**Density and mean nearest-neighbour distance of crystals of space group Pm-3m**

Listed below are the density and mean nearest-neighbour distance of 13 crystals of space group Pm-3m, as calculated with LDA in VASP 6.6.1. No calculation is needed for the mean atomic mass, which follows from the formula alone.

```
crystal	density (g/cm³)	mean atomic mass (u)	mean nearest-neighbour distance (Å)
Ta4P3C	11.9	103.59	2.44
Mn3GaN	8.2	49.71	2.00
La3LuN4	8.1	80.97	2.55
LaBi3Se4	8.1	135.22	3.03
Mn3ZnN	8.1	48.84	2.00
Y3CdN	6.2	78.63	2.56
ScGa3C	5.7	53.23	2.31
CdSn3S4	5.6	74.60	2.81
CeB6	5.1	29.28	1.81
LaB6	4.9	29.11	1.84
LaSc3C	4.8	57.16	2.50
Sc8Al4Cu3Ag	4.5	47.88	2.82
KLi3F4	2.4	16.99	2.26
```

As a tendency, mean atomic mass and mean nearest-neighbour distance rise together. Entries with a higher mean atomic mass generally show a larger mean nearest-neighbour distance. Against this tendency, Ta4P3C has a higher mean atomic mass than Sc8Al4Cu3Ag (103.59 u against 47.88 u) but a smaller mean nearest-neighbour distance (2.44 Å against 2.82 Å). Of all entries, LaBi3Se4 has the largest mean nearest-neighbour distance (3.03 Å) and CeB6 the smallest (1.81 Å).